### Table of effective hole mass, minimum direct gap and effective electron mass: crystals that contain silicon

The effective hole mass, minimum direct gap and effective electron mass of 6 crystals that contain silicon were computed in VASP at the PW91 level and are listed here. The geometries used here were relaxed with PBE in an earlier step. No calculation enters the mean atomic mass, which the formula alone fixes.

| crystal | structure | hole mass (mₑ) | minimum direct gap (eV) | mean atomic mass (u) | electron mass (mₑ) |
|---|---|---|---|---|---|
| ZrSiO4 | Cmmm | 1.759 | 1.4 | 31 | 0.579 |
| HfSiO4 | Cmmm | 1.741 | 1.8 | 45 | 0.517 |
| Si4SnC5 | R3m | 0.611 | 2.6 | 29 | 0.393 |
| Si5C3 | C2/c | 0.419 | 0.4 | 22 | 0.293 |
| SnSiO4 | Cmmm | 1.409 | 1.9 | 35 | 0.259 |
| Si5Sn3 | C2/c | 0.158 | 0.6 | 62 | 0.150 |

Crystals with a larger effective electron mass mostly have a larger effective hole mass as well. The tendency fails for Si4SnC5 and SnSiO4. Although Si4SnC5 has the larger effective electron mass, 0.393 mₑ against 0.259 mₑ, its effective hole mass of 0.611 mₑ is smaller than the 1.409 mₑ of SnSiO4. The effective hole mass ranges from 0.158 mₑ for Si5Sn3 to 1.759 mₑ for ZrSiO4.